Results for crystals of space group Cm: band gaps

For 10 crystals of space group Cm, the table gives the band gaps as calculated with PBEsol in Quantum ESPRESSO. The mean atomic mass is not a result of the calculations but follows directly from the formula.

\begin{tabular}{lrr}
\hline
crystal & band gap (eV) & mean atomic mass (u) \\
\hline
Al2GaBN4 & 3.391 & 23.82 \\
Li3AuH4O4 & 2.037 & 23.82 \\
Si5Ge & 0.305 & 35.51 \\
Ta2W3MoC6 & 0.000 & 90.12 \\
Au4AsP5 & 0.000 & 101.77 \\
In3B3AsN5 & 0.000 & 43.49 \\
Zn2Be2Te3S & 1.245 & 70.46 \\
GaIn5SbAs5 & 0.000 & 95.02 \\
YAl2Ga2InSb6 & 0.281 & 93.97 \\
HfTaNb5N7 & 0.000 & 65.86 \\
\hline
\end{tabular}

The mean band gap is 0.000 eV for the 3 crystals that contain arsenic and 1.037 eV for the others. Crystals with a higher mean atomic mass tend to have a smaller band gap, though not without exception. The tendency does not hold for YAl2Ga2InSb6 and In3B3AsN5. Although YAl2Ga2InSb6 has a higher mean atomic mass (93.97 u, compared with 43.49 u), its band gap is larger: 0.281 eV against 0.000 eV. Calculations with PBEsol generally yield band gaps smaller than the measured ones.